For 11 crystals of four elements, the maximum atomic spin moment, formation energy and volume per atom were calculated at the PBE+U level using VASP. The results are collected in the following table.

| crystal | structure | max. spin moment of an atom (μB) | formation energy (eV/atom) | volume per atom (Å³) |
|---|---|---|---|---|
| CsRb2FeF5 | P4/mbm | 3.8 | -2.80 | 21.7 |
| Cs2Rb2Co2O5 | C2/c | 2.9 | -1.51 | 21.7 |
| LiEuB3S6 | Cc | 6.7 | -1.17 | 21.5 |
| MnCd2OF4 | Cmcm | 4.7 | -2.33 | 16.7 |
| NaCrTlO3 | Pna2_1 | 2.1 | -1.71 | 16.0 |
| V2Cu2TeO6 | C2/m | 1.9 | -1.62 | 14.2 |
| SrCa2Cr2O7 | Cmcm | 2.0 | -2.73 | 12.0 |
| Co3BAsO7 | Cm | 2.7 | -1.77 | 11.8 |
| Na2Cr3GaO8 | C2/c | 3.0 | -2.11 | 11.6 |
| EuMn6Fe6B6 | R-3m | 6.7 | -0.19 | 10.8 |
| Li2Ni3WO8 | P6_3mc | 1.5 | -1.70 | 10.3 |

At one end of the formation energy range stands EuMn6Fe6B6 with -0.19 eV/atom. At the other end stands CsRb2FeF5 with -2.80 eV/atom. Within this set, the formation energy does not follow the maximum atomic spin moment in any clear way. For the 3 entries that contain boron, the formation energy averages -1.04 eV/atom. For all other entries it averages -2.06 eV/atom.